### The minimum direct gap, elastic constant C33, elastic constant C12 and shear modulus of crystals that contain aluminium

Using VASP with PBE, the minimum direct gap, elastic constant C33, elastic constant C12 and shear modulus were calculated for 12 crystals that contain aluminium, and the results are gathered in the table.

```
crystal    structure  minimum direct gap (eV)  C33 (GPa)  C12 (GPa)  shear modulus (GPa)
InAlN2        P4/mmm                     2.12        306      50.41               126.67
Al2CuAgO4      P-6m2                     1.82        469      74.57                67.40
Al4InP5          R3m                     1.95        154      48.59                43.09
Ca2TaAlO6     P4/mmm                     2.31        294      88.71               102.90
YAl4N5          I4/m                     2.78        289     127.37               119.54
Sc3AlO6           R3                     4.40        258     152.31                88.03
YAl2InN4       P-42m                     1.76        209     120.43                56.65
Al2CuAgS4        I-4                     1.59         96      58.65                27.27
Al2GaInN4      P-42m                     1.77        234     130.70                92.15
Al2SbP          P3m1                     0.20        132      39.43                34.51
Al5AsP4          I-4                     1.98        120      47.77                45.60
ScAlO3           R3m                     4.34        291     140.93                95.21
```

The minimum direct gap spans from 0.20 eV for Al2SbP up to 4.40 eV for Sc3AlO6. The minimum direct gap and the shear modulus tend to rise together, with a larger minimum direct gap generally accompanied by a higher shear modulus. Not every crystal follows this pattern. Compare Sc3AlO6 and InAlN2, whose minimum direct gap values are 4.40 eV and 2.12 eV, respectively. Although the minimum direct gap of Sc3AlO6 is larger, its shear modulus (88.03 GPa) is lower than that of InAlN2 (126.67 GPa).